For 8 crystals that contain selenium, the effective hole mass and band gap listed here were calculated with PBE+D2, using Quantum ESPRESSO 7.5. The crystal structures had been relaxed with PBE+D3(BJ) before these calculations. The mean atomic mass in the table is not a result of the calculations but follows from the formula.

\begin{tabular}{lrrrr}
\hline
crystal & structure & hole mass (mₑ) & mean atomic mass (u) & band gap (eV) \\
\hline
In2SeS & P-3m1 & 0.184 & 85.17 & 0.551 \\
GaInSe2 & R3m & 0.121 & 85.62 & 0.328 \\
Ga4Se3S & P3m1 & 0.261 & 68.48 & 0.928 \\
ScSbTeSe2 & R3m & 0.562 & 90.45 & 0.501 \\
Al4Se3S & P3m1 & 0.462 & 47.11 & 1.242 \\
GaIn3Se3S & P3m1 & 0.163 & 85.39 & 0.465 \\
In4Se3S & P3m1 & 0.140 & 91.03 & 0.383 \\
MoSe2 & P6\_3/mmc & 0.908 & 84.63 & 0.731 \\
\hline
\end{tabular}

With 0.908 mₑ, MoSe2 has the largest effective hole mass in the table, and GaInSe2 has the smallest, at 0.121 mₑ. Where the effective hole mass is larger, the band gap is usually larger too. One exception is ScSbTeSe2: its effective hole mass is larger than that of Ga4Se3S (0.562 mₑ against 0.261 mₑ), yet its band gap, 0.501 eV, is smaller than that of Ga4Se3S, 0.928 eV. MoSe2 and Al4Se3S likewise run against the tendency, since MoSe2 combines a larger effective hole mass (0.908 mₑ versus 0.462 mₑ for Al4Se3S) with a band gap of 0.731 eV, which is smaller than the 1.242 eV found for Al4Se3S. Among the 4 crystals that contain indium, the mean effective hole mass is 0.152 mₑ, compared with 0.548 mₑ for the remaining ones. Going down the group in the series Al4Se3S 0.462 mₑ, Ga4Se3S 0.261 mₑ, In4Se3S 0.140 mₑ, the effective hole mass decreases throughout. With PBE+D2, calculated band gaps usually fall below the measured values.